This table covers 13 crystals of space group Cm that contain arsenic. The lattice parameter b and volume per atom shown for each were calculated with PBEsol+D3(BJ), with SIESTA 5.4.2 as the code.

```
crystal	b (Å)	volume per atom (Å³)
AlGa6As5N2	3.7865	18.614
AlGa6As5P2	3.9541	21.782
Ga4SbAsP2	3.9879	22.445
AlGa6Sb2As5	4.0906	24.076
AlGaIn4As5P	4.1569	25.373
Bi4AsTeSe3Br	4.1750	28.538
In7As3P4	4.2023	26.163
Al3In2Sb2As3	4.2541	27.004
Bi4AsTe3SeBr	4.2561	30.199
AlIn4Sb2As3	4.3574	28.997
GaIn4Sb2As3	4.3592	29.019
GaIn4Sb3As2	4.4174	30.237
In5Sb2As3	4.4194	30.211
```

As a rule of thumb for this table, the larger the lattice parameter b, the larger the volume per atom, although the trend is not strict. For In7As3P4 against Bi4AsTeSe3Br it works the other way: the larger lattice parameter b belongs to In7As3P4 (4.2023 Å against 4.1750 Å), but the volume per atom of In7As3P4 is smaller (26.163 Å³ against 28.538 Å³).